The numbers below are calculated, not measured: maximum atomic spin moment and density of states near the Fermi level for 7 crystals of space group P4/mmm that contain oxygen, obtained with PBEsol in Quantum ESPRESSO. Before these calculations, the structures had been relaxed with a different method, PBE.

| crystal | max. spin moment of an atom (μB) | DOS within 0.2 eV of the Fermi level (states/eV per atom) |
|---|---|---|
| BaCoCO2 | 0.867 | 0.719 |
| Ba2MnNiO6 | 2.125 | 0.980 |
| SrCoCO2 | 0.784 | 0.670 |
| LaYFe2O6 | 2.418 | 0.478 |
| CoAgO2 | 2.562 | 1.013 |
| Ba2VNiO6 | 1.029 | 0.545 |
| Ba2FeNiO6 | 2.681 | 0.704 |

The density of states near the Fermi level ranges from 0.478 states/eV per atom for LaYFe2O6 up to 1.013 states/eV per atom for CoAgO2. There is no clear trend linking maximum atomic spin moment and density of states near the Fermi level among the entries here.